Calculations with PET-OMat-S in UPET gave the maximum zone-centre phonon frequency without LO shift and volume per atom for 17 crystals that contain zirconium, which are tabulated below.

\begin{tabular}{lrr}
\hline
crystal & max. phonon at Γ, no LO shift (cm⁻¹) & volume per atom (Å³) \\
\hline
ZrVN2 (P-6m2) & 665.13 & 10.31 \\
ZrVMoN3 (Imm2) & 789.30 & 10.72 \\
ZrNb2GeO8 (Pmm2) & 635.69 & 11.24 \\
ZrGeO4 (Cmmm) & 753.48 & 11.46 \\
Zr3WN4 (Pm-3m) & 498.68 & 11.61 \\
ZrHf4NbN6 (P3m1) & 533.36 & 11.63 \\
Zr2NbCN2 (P3m1) & 593.78 & 11.98 \\
Zr2HfCN2 (P3m1) & 579.52 & 12.30 \\
ZrFe6Si6 (P6/mmm) & 472.61 & 12.34 \\
Zr6C5N (C2/m) & 635.16 & 12.92 \\
ZrVNi4 (C2/m) & 287.55 & 13.05 \\
ZrCoNiSi2 (I-4m2) & 482.73 & 13.65 \\
ZrHf2N2 (R3m) & 486.18 & 14.17 \\
Zr4AlN3 (P6\_3/mmc) & 512.65 & 14.34 \\
ZrTiSiGe (Pmmm) & 360.81 & 17.20 \\
ZrAl2 (cubic Laves) & 473.32 & 17.75 \\
ZrSnSe4 (Cmmm) & 221.67 & 27.81 \\
\hline
\end{tabular}

The extremes of the volume per atom were 27.81 Å³ for ZrSnSe4 and 10.31 Å³ for ZrVN2. A higher maximum zone-centre phonon frequency without LO shift was, as a rule, accompanied by a smaller volume per atom.

The tendency did not hold for Zr6C5N compared with Zr3WN4: with a higher maximum zone-centre phonon frequency without LO shift (635.16 cm⁻¹ against 498.68 cm⁻¹), Zr6C5N had a larger volume per atom, 12.92 Å³ against 11.61 Å³. A second deviation was observed for Zr4AlN3, whose maximum zone-centre phonon frequency without LO shift of 512.65 cm⁻¹ exceeded the 472.61 cm⁻¹ of ZrFe6Si6, and whose volume per atom of 14.34 Å³ was nonetheless larger than that of ZrFe6Si6 (12.34 Å³).